Calculated formation energy, density and volume per atom for crystals that contain copper

The table below covers 8 crystals that contain copper. Its columns give the formation energy, density and volume per atom. None of these values was measured. They come from SevenNet-0 calculations in SevenNet. Mean atomic mass comes straight from the chemical formula, not from the calculations.

| crystal | formation energy (eV/atom) | density (g/cm³) | mean atomic mass (u) | volume per atom (Å³) |
|---|---|---|---|---|
| Li3CuO3 (P4_2/mnm) | −1.48 | 3.1 | 19 | 10.0 |
| Cr2CuS4 (spinel) | −0.67 | 4.1 | 42 | 17.1 |
| LiCu2F6 (P321) | −1.73 | 4.2 | 28 | 10.9 |
| CuInS2 (I-42d) | −0.49 | 4.6 | 61 | 21.7 |
| RbVCuN2 (P-4m2) | −0.23 | 4.7 | 46 | 16.2 |
| Fe2NiCu2 (Immm) | 0.06 | 8.6 | 59 | 11.4 |
| CuPt (WC type) | −0.17 | 15.2 | 129 | 14.1 |
| CuPt (C2) | −0.15 | 15.3 | 129 | 14.0 |

CuPt (C2) has the highest density in the table, at 15.3 g/cm³. Li3CuO3 has the lowest density, at 3.1 g/cm³. Crystals with a higher density tend to have a higher mean atomic mass as well. Take LiCu2F6 and Cr2CuS4. The density of LiCu2F6 is higher, 4.2 g/cm³ against 4.1 g/cm³. But its mean atomic mass is lower, 28 u against 42 u. Density is the mean atomic mass divided by the volume per atom. With mass in u and volume in Å³, multiply by 1.6605 to get g/cm³.